Calculations with PET-OMat-S in UPET provide the mean nearest-neighbour distance and surface energy of 7 films that contain gallium, which are set out in the table below.

| crystal | crystal structure | film | mean nearest-neighbour distance (Å) | surface energy (J/m²) |
|---|---|---|---|---|
| AlGaInAs3(010) | Imm2 | 4.1 Å | 2.469 | 0.452 |
| GaB2N3(100) | Imm2 | 5.4 Å | 1.564 | 1.453 |
| GaInSb2(100) | Pmn2_1 | 4.5 Å | 2.701 | 0.327 |
| ScGaN2(10-10) | R-3m | 4.5 Å | 1.938 | 1.930 |
| V2Ga5(100) | P4/mbm | 8.9 Å | 2.594 | 1.422 |
| Ga4Ni3(001) | C2/m | 13.7 Å | 2.407 | 1.079 |
| Ga3As2P(100) | Imm2 | 4.0 Å | 2.366 | 0.478 |

The largest mean nearest-neighbour distance in the table is found for GaInSb2(100), namely 2.701 Å, and the smallest for GaB2N3(100), namely 1.564 Å. Looking across the table, the mean nearest-neighbour distance is mostly smaller where the surface energy is higher, even if this does not hold for every pair of crystals. V2Ga5(100) runs against this tendency: its surface energy of 1.422 J/m² is higher than that of Ga3As2P(100) (0.478 J/m²), yet its mean nearest-neighbour distance, 2.594 Å, is larger than the 2.366 Å found for Ga3As2P(100).